For 7 crystals of three elements, we compute the volume per atom, density and density of states near the Fermi level with AM05+U, using VASP, and collect the results in the table below. The mean atomic mass does not come from the calculations. It follows directly from the chemical formula.

| crystal | structure | mean atomic mass (u) | volume per atom (Å³) | density (g/cm³) | DOS within 0.2 eV of the Fermi level (states/eV per atom) |
|---|---|---|---|---|---|
| Sc3InN | Pm-3m | 53 | 17.3 | 5.06 | 0.466 |
| Y3InN | Pm-3m | 79 | 21.6 | 6.08 | 0.382 |
| MgHgF3 | cubic perovskite | 56 | 12.9 | 7.25 | 0.426 |
| NiHgF3 | cubic perovskite | 63 | 12.8 | 8.20 | 0.427 |
| BeHgF3 | cubic perovskite | 53 | 10.7 | 8.30 | 0.342 |
| InNi3N | Pm-3m | 61 | 11.1 | 9.12 | 0.393 |
| Co3InN | Pm-3m | 61 | 10.8 | 9.38 | 0.732 |

Sorting the crystals by density of states near the Fermi level does not bring the density into any clear order. The density of states near the Fermi level ranges from 0.342 states/eV per atom for BeHgF3 up to 0.732 states/eV per atom for Co3InN.